### Calculated band gap and electron affinity for films with (0001) faces

For this table I ran Quantum ESPRESSO 7.5 with PBE on 13 films with (0001) faces and took their band gap and electron affinity from the output.

```
crystal	crystal structure	film	band gap (eV)	electron affinity (eV)
SnO2(0001)	P3_121	6.4 Å	1.432	6.604
Ge3N4(0001)	–	8 Å, N at the surface	0.719	5.215
Te(0001)	P3_121	5.9 Å	0.473	5.092
SiO2(0001)	P3_221	14.7 Å	3.733	4.644
Cu3AgO2(0001)	R-3m	6.1 Å	1.014	4.435
TiC(0001)	P6_3/mmc	8.6 Å	0.401	4.061
Si(0001)	P6_3/mmc	12.7 Å, H-capped	0.751	3.819
Ga3InO6(0001)	–	9 Å, In at the surface	1.750	3.644
AlP(0001)	R-3m	6.6 Å	2.170	3.414
AlGaO3(0001)	–	9 Å, Ga at the surface	3.476	3.049
LiTaO3(0001)	R-3	14.5 Å	4.542	2.193
Y2O3(0001)	P-3m1	17.7 Å	4.149	2.142
LuF3(0001)	P-3c1	10.3 Å	6.793	2.057
```

Where the electron affinity is larger, the band gap is mostly smaller. An exception I noticed is SnO2(0001): its electron affinity of 6.604 eV is above the 4.061 eV of TiC(0001), but its band gap, 1.432 eV, is larger than the 0.401 eV I get for TiC(0001). SiO2(0001) is another exception: its electron affinity is larger than that of Si(0001) (4.644 eV against 3.819 eV), yet its band gap is larger (3.733 eV against 0.751 eV). I get the largest electron affinity for SnO2(0001) (6.604 eV) and the smallest electron affinity for LuF3(0001) (2.057 eV).